**Crystals that contain oxygen and their calculated band gaps**

The following table holds calculated values. It gives the band gaps for 8 crystals that contain oxygen. The calculations used PBEsol in FLEUR MaX-R8.1. Mean atomic mass comes directly from the formula. The calculations do not produce it.

| crystal | structure | mean atomic mass (u) | band gap (eV) |
|---|---|---|---|
| TiZn2GeO6 | R3 | 34.7 | 2.59 |
| CuScO2 | P-6m2 | 35.1 | 0.00 |
| RbAlO2 | Fd-3m | 36.1 | 3.36 |
| Co2CuS2O2 | Imma | 39.6 | 0.00 |
| ScAl2BiO6 | R3 | 40.4 | 2.92 |
| AgO | P4_2/mmc | 61.9 | 0.00 |
| RuPbO3 | cubic perovskite | 71.3 | 0.00 |
| Ba2SO | R-3m | 80.7 | 1.92 |

The mean atomic mass does not follow the band gap in any clear way here.